**Crystals of three elements: minimum direct gaps**

For 6 crystals of three elements the table gives minimum direct gaps. The numbers were calculated with HSEsol, run in VASP. The crystal structures were relaxed beforehand with HSE06+D3, a different method from the one used here. The mean atomic mass is not a calculated result. It follows directly from the formula.

| crystal | mean atomic mass (u) | minimum direct gap (eV) |
|---|---|---|
| In2TeSe (P-3m1) | 109.05 | 0.8 |
| Mo4Se7S (R3m) | 80.72 | 1.9 |
| MgPSe3 (R-3) | 58.44 | 3.0 |
| Bi2TeSe2 (R-3m) | 140.70 | 1.3 |
| CSO (R3m) | 20.02 | 6.3 |
| InGeTe3 (R-3) | 114.05 | 1.2 |

CSO has the largest minimum direct gap in the table, 6.3 eV, while In2TeSe has the smallest, 0.8 eV. A larger minimum direct gap usually comes with a lower mean atomic mass here, with some exceptions. Take Bi2TeSe2 and In2TeSe: the minimum direct gap is larger for Bi2TeSe2 (1.3 eV against 0.8 eV), but the mean atomic mass is higher (140.70 u against 109.05 u).